The following table collects calculated values of the density of states near the Fermi level and distance to the site's neighbours for 10 point defects in crystals that contain aluminium. Each value was obtained with r2SCAN, as implemented in VASP.

```
crystal     crystal structure                      defect  DOS within 0.4 eV of the Fermi level (states/eV per atom)  mean distance to neighbours (Å)
BaAl4                  I4/mmm                     11.1% K                                                      0.241                            3.548
ZrTiAl2Sb2               F222                    8.33% As                                                      0.422                            3.119
AlInAs2                 P-3m1                      25% Sn                                                      0.295                            3.117
Al2Cu                  I4/mcm                      25% Sb                                                      0.291                            3.023
TiTaAl6                P4/mmm  Hf-doped, cell of 32 atoms                                                      0.311                            2.850
Al4CuRu                P4/mmm                    6.25% Zn                                                      0.340                            2.755
AlRu                CsCl type                      25% Nb                                                      0.504                            2.624
Al2Pt            antifluorite  Co-doped, cell of 24 atoms                                                      0.413                            2.428
Al3B5As8                   Cm                      20% Si                                                      0.142                            2.317
AlIn5Sb4N2                 Pm                      20% Ge                                                      0.241                            1.914
```

The distance to the site's neighbours ranges from 1.914 Å for AlIn5Sb4N2 with 20% Ge to 3.548 Å for BaAl4 with 11.1% K. In this table, the distance to the site's neighbours and the density of states near the Fermi level show no clear relation.